Table of outward shift of the neighbours and defect formation energy for point defects in crystals that contain nitrogen

The table lists the outward shift of the neighbours and defect formation energy of 8 point defects in crystals that contain nitrogen. All values were calculated with PET-OMAD-S+D3(BJ) in UPET.

| crystal | crystal structure | defect | mean outward shift of neighbours (Å) | defect formation energy (eV) |
|---|---|---|---|---|
| AlGa6P4N3 | R3m | Al-on-Ga antisite (site 2 of 6), cell of 42 atoms | 0.0 | −0.199 |
| Al6As3PN2 | P31m | N vacancy, cell of 35 atoms | 0.0 | 3.580 |
| ZrSi3Ge2N8 | Cc | Si-on-Ge antisite (site 1 of 2), cell of 28 atoms | −0.1 | −2.186 |
| GaIn2N3 | Pm | N vacancy (site 4 of 6), cell of 23 atoms | 0.0 | 1.766 |
| YSc4GaN6 | P2/m | N vacancy (site 3 of 4), cell of 23 atoms | 0.1 | 4.541 |
| Si3Ge3N8 | R-3m | Ge-on-Si antisite (6-fold site), cell of 28 atoms | 0.1 | 2.556 |
| ScInN2 | R-3m | Sc-on-In antisite, cell of 32 atoms | 0.0 | −4.374 |
| GaInN2 | R3m | N vacancy (next to 3 Ga and 1 In), cell of 27 atoms | 0.0 | 2.159 |

The N vacancy in YSc4GaN6 has the highest defect formation energy in the table, 4.541 eV. The Sc-on-In antisite in ScInN2 has the lowest defect formation energy, −4.374 eV. As a rule, the outward shift of the neighbours is larger where the defect formation energy is higher. The rule is not strict. An exception: the N vacancy in Al6As3PN2 has a higher defect formation energy than the Ge-on-Si antisite in Si3Ge3N8 (3.580 eV against 2.556 eV). Its outward shift of the neighbours is smaller all the same (0.0 Å against 0.1 Å). The defects have no charge, and the pure elements serve as the source and sink of atoms.